The following table gives elastic constant C33, maximum zone-centre phonon frequency without LO shift and elastic constant C11 for each of 9 crystals of space group P4mm, as calculated at the MACE-MPA-0 level in MACE.

```
crystal,C33 (GPa),"max. phonon at Γ, no LO shift (cm⁻¹)",C11 (GPa)
Ti7Al4Cu3,161.33,306,181.7
TiTaW2,233.49,245,359.6
ZrHfTi2N4,469.06,567,444.5
Mn3Co3Ni4,264.67,240,244.6
TaAl3Ru2,256.96,381,323.5
Al2NiCuRu2,271.10,348,261.5
Mn2AlGaGe2,233.89,286,156.0
NaTi2BiO6,34.17,785,185.7
KTi2PC,63.80,411,87.2
```

In this table, the elastic constant C33 and the maximum zone-centre phonon frequency without LO shift show no clear relation to each other. At the upper end of the maximum zone-centre phonon frequency without LO shift column stands NaTi2BiO6 with 785 cm⁻¹. At the lower end stands Mn3Co3Ni4 with 240 cm⁻¹.